**Calculated minimum direct gap and electron affinity of films that contain magnesium**

Below are 13 films that contain magnesium with their minimum direct gap and electron affinity. All values were calculated with PBE using VASP.

```
crystal	crystal structure	film	minimum direct gap (eV)	electron affinity (eV)
Mg3ZnO4(100)	I4/mmm	10.7 Å	2.8	2.484
KMgAs(100)	P4/nmm	9.2 Å	0.9	2.597
CaMg2Bi2(0001)	P-3m1	15.2 Å	0.5	3.321
MgSiO3(001)	–	7 Å, O at the surface	3.2	3.416
Mg3HgSeS3(11-20)	P3m1	4.1 Å	2.6	3.504
MgHf2O5(010)	Cmcm	10.4 Å	3.6	3.541
MgZn3Se2S2(11-20)	P3m1	6.0 Å	2.4	3.550
Mg2ZnO3(010)	C2/m	9.1 Å	1.5	3.669
MgCd3Te2Se2(11-20)	P3m1	6.8 Å	1.8	3.792
Mg3Br4F2(100)	I4/mmm	15.7 Å	3.5	3.848
MgZnF4(100)	P-42_1m	9.5 Å	4.5	4.373
MgSnAs2(11-20)	–	9 Å, As at the surface	0.6	4.522
MgZn3Cd2O6(100)	C2	15.2 Å	0.9	4.863
```

The minimum direct gap doesn't follow the electron affinity in any obvious pattern across this table. At 4.863 eV, the electron affinity of MgZn3Cd2O6(100) is the largest electron affinity here. The smallest electron affinity is that of Mg3ZnO4(100), at 2.484 eV.